### Table of volume per atom and band gap for crystals that contain silicon

For 12 crystals that contain silicon, the table gives the volume per atom and band gap as we calculate them with PBE+D3(BJ), using Quantum ESPRESSO. We add the mean atomic mass from the formula. It is not a result of the calculations.

```
crystal    structure  volume per atom (Å³)  band gap (eV)  mean atomic mass (u)
SiPbCl6         P312                 29.77          3.372                  56.0
SrSi2         P4_132                 22.65          0.000                  47.9
LaSi2         P4_132                 21.45          0.000                  65.0
CdSiSbN         P3m1                 20.85          0.000                  69.1
SiS2            Pa-3                 15.30          0.000                  30.7
Hg2SiO4         Fddd                 14.65          1.491                  70.5
Si4PbC7          P-6                 13.41          0.237                  33.6
Cd4SiSnO8      F-43m                 13.08          0.550                  51.7
ZnIn2SiO6      P-6m2                 11.75          0.000                  41.9
Zn4SiSnO8      F-43m                 10.85          1.364                  38.3
NaSi2N3       Cmc2_1                 10.58          4.381                  20.2
SiC             P3m1                 10.27          2.009                  20.0
```

As a tendency, the table pairs a higher mean atomic mass with a larger volume per atom. The tendency does not hold for Hg2SiO4 and SrSi2. Although Hg2SiO4 has the higher mean atomic mass of the two, 70.5 u against 47.9 u, its volume per atom of 14.65 Å³ is smaller than the 22.65 Å³ of SrSi2. SiPbCl6 has the largest volume per atom in the table, 29.77 Å³, and SiC has the smallest volume per atom, 10.27 Å³. We split the table into the 4 crystals that contain oxygen and the others. The mean volume per atom is 12.58 Å³ for the first group and 18.04 Å³ for the second.